In the table I have put together the density of states near the Fermi level, density and mean nearest-neighbour distance of 18 crystals with the bcc structure. I calculated every value myself in GPAW at the r2SCAN level.

| crystal | DOS within 0.2 eV of the Fermi level (states/eV per atom) | density (g/cm³) | mean nearest-neighbour distance (Å) |
|---|---|---|---|
| Cr | 0.60 | 7.589 | 2.4541 |
| Cu | 0.30 | 9.089 | 2.4707 |
| Fe | 0.74 | 7.808 | 2.4895 |
| Ru | 1.88 | 11.972 | 2.6309 |
| Mo | 0.57 | 10.153 | 2.7317 |
| W | 0.39 | 19.113 | 2.7479 |
| Al | 0.38 | 2.766 | 2.7608 |
| As | 0.51 | 6.657 | 2.8956 |
| Li | 0.44 | 0.545 | 3.0176 |
| Cd | 0.39 | 8.546 | 3.0500 |
| Mg | 0.40 | 1.791 | 3.0820 |
| In | 0.45 | 7.173 | 3.2563 |
| Sn | 0.55 | 7.384 | 3.2611 |
| Pb | 0.56 | 11.155 | 3.4219 |
| Bi | 0.64 | 11.103 | 3.4370 |
| Na | 0.44 | 1.013 | 3.6585 |
| Ca | 1.45 | 1.535 | 3.8334 |
| Ba | 1.23 | 3.486 | 4.3965 |

At the top of the range for density of states near the Fermi level is Ru with 1.88 states/eV per atom, and at the bottom is Cu with 0.30 states/eV per atom. The density of states near the Fermi level and the mean nearest-neighbour distance do not seem to be related in any clear way here.